This table holds calculated bulk modulus, elastic constant C11, mean nearest-neighbour distance and estimated Vickers hardness for 9 crystals of four elements. The calculations were done in UPET at the PET-OMAD-S level.

```
crystal     structure  bulk modulus (GPa)  C11 (GPa)  mean nearest-neighbour distance (Å)  estimated Vickers hardness (GPa)
AlGaIn2As4       P3m1               58.90       99.3                               2.5046                              4.37
GaInBSb3         P3m1               54.29       80.5                               2.4897                              3.74
Al2GaSbAs2       P3m1               59.12      106.3                               2.4895                              4.86
Ga4SbAs2P       P-42m               61.95       96.5                               2.4390                              5.64
AlGa2InP4       I-42m               75.73      108.2                               2.3842                              5.78
In3BAs2P2         R3m               67.97       99.8                               2.3556                              4.20
Ga5As2P2N         R3m               80.20      135.1                               2.2551                              6.03
AlGa2As2N       I-4m2               88.52      151.7                               2.2451                              6.30
AlB2AsP2        I-4m2              120.80      222.7                               2.0783                             10.95
```

Of the crystals in the table, AlB2AsP2 has the highest estimated Vickers hardness (10.95 GPa) and GaInBSb3 the lowest (3.74 GPa). There is a tendency for the estimated Vickers hardness to be higher when the bulk modulus is higher. The tendency does not hold for In3BAs2P2 and Al2GaSbAs2. With 67.97 GPa against 59.12 GPa, In3BAs2P2 has the higher bulk modulus, but with 4.20 GPa against 4.86 GPa, its estimated Vickers hardness is lower. The 4 crystals that contain indium have a mean estimated Vickers hardness of 4.52 GPa. For the others, the mean is 6.76 GPa. These calculations say nothing about whether all of the crystals can be made, and several of them exist only on paper.